The table lists change in volume per atom and distance to the site's neighbours for 7 point defects in crystals that contain selenium. All values were calculated at the GFN1-xTB level with tblite.

```
crystal    crystal structure                      defect  change in volume (%)  mean distance to neighbours (Å)
WMoSe2S2                P3m1  As-doped, cell of 48 atoms                 -1.43                            2.601
MoSeS                   C2/m  Cl-doped, cell of 24 atoms                  2.87                            2.856
WMoSe4                  Pmma  Cl-doped, cell of 24 atoms                  2.53                            2.788
Bi2Se                  P-3m1                    4.17% Mo                 -1.99                            2.616
TaWMo2Se8               Pmm2   I-doped, cell of 24 atoms                  1.70                            2.860
Mo4Se5S3                P3m1  Sb-doped, cell of 36 atoms                 -1.79                            2.827
W3MoSe6S2               P3m1                    16.7% As                 -3.56                            2.527
```

Crystals with a larger change in volume per atom tend to have a larger distance to the site's neighbours. The tendency does not hold for As-doped WMoSe2S2 compared with Bi2Se with 4.17% Mo. Although As-doped WMoSe2S2 has the larger change in volume per atom (-1.43 %, against -1.99 % for Bi2Se with 4.17% Mo), its distance to the site's neighbours of 2.601 Å is smaller than the 2.616 Å of Bi2Se with 4.17% Mo. Among the crystals listed, distance to the site's neighbours is largest for I-doped TaWMo2Se8 and smallest for W3MoSe6S2 with 16.7% As, with 2.860 Å and 2.527 Å respectively.